### Computed work function and density of states near the Fermi level of films that contain platinum

Collected below are the work function and density of states near the Fermi level of 10 films that contain platinum, obtained from LDA calculations carried out with SIESTA. Geometries were taken from an earlier relaxation with PBE.

| crystal | crystal structure | film | work function (eV) | DOS within 0.2 eV of the Fermi level (states/eV per atom) |
|---|---|---|---|---|
| Pt4Ir(001) | I4/m | 3.9 Å | 6.0 | 1.602 |
| CuPt(10-10) | R-3m | 5.5 Å | 5.3 | 0.825 |
| PdPt(11-20) | R-3m | 7.0 Å | 5.1 | 1.948 |
| AlPt(110) | P4/mmm | 13.7 Å | 5.0 | 0.337 |
| Al2CoPt(110) | P4/mmm | 8.5 Å | 5.0 | 0.512 |
| PtSb2(001) | Pa-3 | 9.8 Å | 4.9 | 0.374 |
| Pt2SiGe(010) | Pmc2_1 | 12.2 Å | 4.8 | 0.478 |
| Fe3Ni2Pt(100) | Cmmm | 3.7 Å | 4.7 | 1.052 |
| Cu4Pt(001) | Immm | 6.6 Å | 4.5 | 0.446 |
| PtRu2(001) | Immm | 8.3 Å | 4.3 | 1.727 |

At the upper end of the work function values stands Pt4Ir(001) with 6.0 eV. The lower end is held by PtRu2(001), with 4.3 eV. Across these crystals, density of states near the Fermi level and work function appear to vary independently of one another.